Computed density and volume per atom of crystals of space group I4/mmm

Listed here are 9 crystals of space group I4/mmm with their density and volume per atom. These are calculated values, obtained with revPBE in VASP, not measurements. The mean atomic mass is not a result of the calculations. It follows directly from the chemical formula. Calculated volumes at the revPBE level are usually slightly above measured values, and the densities therefore slightly below.

```
crystal  density (g/cm³)  mean atomic mass (u)  volume per atom (Å³)
TiAl3                3.3                    32                 16.17
Cu3O2                5.9                    45                 12.58
Sc                   2.9                    45                 25.47
MoSi2                6.1                    51                 13.70
BaO2                 5.2                    56                 17.98
Ga                   5.9                    70                 19.50
Rb3Ba                1.8                    98                 90.34
In                   6.7                   115                 28.42
Sb                   7.2                   122                 27.97
```

As a rule, crystals with a higher mean atomic mass also have a larger volume per atom, though the tendency is not strict. One exception is BaO2. Its mean atomic mass is higher than that of Sc (56 u against 45 u), yet its volume per atom is smaller (17.98 Å³ against 25.47 Å³). Comparing Sb with Rb3Ba gives one more exception: Sb has a higher mean atomic mass, 122 u against 98 u, yet a smaller volume per atom, 27.97 Å³ against 90.34 Å³. The largest volume per atom in the table belongs to Rb3Ba (90.34 Å³). The smallest volume per atom belongs to Cu3O2 (12.58 Å³).